### Calculated Fermi velocity and density of states near the Fermi level for crystals that contain germanium

We consider 10 crystals that contain germanium. Their Fermi velocity and density of states near the Fermi level were computed in PySCF at the PBE level and are listed below. The crystal structures had been relaxed beforehand with PBEsol. One column differs in kind. The mean atomic mass follows from the formula and is not a calculated result.

```json
[
  {"crystal": "Pt2SiGe", "structure": "P4mm", "mean Fermi velocity (×10⁵ m/s)": 7.89, "mean atomic mass (u)": 123, "DOS within 0.2 eV of the Fermi level (states/eV per atom)": 0.157},
  {"crystal": "InGe", "structure": "I-4m2", "mean Fermi velocity (×10⁵ m/s)": 10.61, "mean atomic mass (u)": 94, "DOS within 0.2 eV of the Fermi level (states/eV per atom)": 0.486},
  {"crystal": "Sc2SiGe", "structure": "Amm2", "mean Fermi velocity (×10⁵ m/s)": 4.39, "mean atomic mass (u)": 48, "DOS within 0.2 eV of the Fermi level (states/eV per atom)": 0.499},
  {"crystal": "Y2SiGe", "structure": "Amm2", "mean Fermi velocity (×10⁵ m/s)": 4.60, "mean atomic mass (u)": 70, "DOS within 0.2 eV of the Fermi level (states/eV per atom)": 0.485},
  {"crystal": "GePb", "structure": "NiAs type", "mean Fermi velocity (×10⁵ m/s)": 10.81, "mean atomic mass (u)": 140, "DOS within 0.2 eV of the Fermi level (states/eV per atom)": 0.505},
  {"crystal": "CdGeAsP", "structure": "R3m", "mean Fermi velocity (×10⁵ m/s)": 3.94, "mean atomic mass (u)": 73, "DOS within 0.2 eV of the Fermi level (states/eV per atom)": 0.346},
  {"crystal": "HgGeBi2", "structure": "P3m1", "mean Fermi velocity (×10⁵ m/s)": 4.49, "mean atomic mass (u)": 173, "DOS within 0.2 eV of the Fermi level (states/eV per atom)": 0.476},
  {"crystal": "SiGe", "structure": "I-4m2", "mean Fermi velocity (×10⁵ m/s)": 13.28, "mean atomic mass (u)": 50, "DOS within 0.2 eV of the Fermi level (states/eV per atom)": 0.357},
  {"crystal": "MoGe2", "structure": "I4/mmm", "mean Fermi velocity (×10⁵ m/s)": 4.12, "mean atomic mass (u)": 80, "DOS within 0.2 eV of the Fermi level (states/eV per atom)": 0.229},
  {"crystal": "TaGe2Sb", "structure": "R3m", "mean Fermi velocity (×10⁵ m/s)": 3.90, "mean atomic mass (u)": 112, "DOS within 0.2 eV of the Fermi level (states/eV per atom)": 0.547}
]
```

Among these crystals, the Fermi velocity of SiGe is highest, namely 13.28 ×10⁵ m/s. That of TaGe2Sb is lowest, namely 3.90 ×10⁵ m/s. In this table, the Fermi velocity and the mean atomic mass show no clear relation.